## Volume per atom, formation energy and maximum atomic spin moment in crystals that contain oxygen from calculations

This table lists the volume per atom, formation energy and maximum atomic spin moment of 9 crystals that contain oxygen. The values were calculated with PBE+U in VASP 6.6.1.

| crystal | structure | volume per atom (Å³) | formation energy (eV/atom) | max. spin moment of an atom (μB) |
|---|---|---|---|---|
| Ca2FeNiO5 | Ima2 | 12.4 | −2.237 | 4.2 |
| LaV3B4O12 | R32 | 10.7 | −2.902 | 1.9 |
| VMn3GeO7 | P6_3 | 12.3 | −2.160 | 4.6 |
| Mn2Co3O8 | Cmce | 10.3 | −1.429 | 4.3 |
| K2Mn8O17 | C2/m | 12.8 | −1.765 | 3.4 |
| MnCr3Co2O8 | R-3m | 10.9 | −2.041 | 4.1 |
| Na2Ti3CoO8 | R3 | 12.7 | −2.847 | 2.7 |
| K2V2FeO7 | P-42_1m | 18.0 | −2.311 | 3.7 |
| Ca2TaCoO6 | P2_1/m | 11.9 | −2.927 | 3.0 |

When the formation energy is higher, the maximum atomic spin moment is usually larger too. One exception can be seen when K2Mn8O17 is compared with Ca2FeNiO5. K2Mn8O17 has the higher formation energy, −1.765 eV/atom against −2.237 eV/atom. But its maximum atomic spin moment is smaller, 3.4 μB against 4.2 μB. The maximum atomic spin moment ranges from 1.9 μB for LaV3B4O12 to 4.6 μB for VMn3GeO7. A similar formation energy does not mean a similar maximum atomic spin moment. LaV3B4O12 and Ca2TaCoO6 show this with a formation energy of −2.902 eV/atom and −2.927 eV/atom, but a maximum atomic spin moment of 1.9 μB and 3.0 μB. Of the crystals in the table, 4 contain manganese. Their mean maximum atomic spin moment is 4.1 μB. The mean maximum atomic spin moment of all others is 3.1 μB.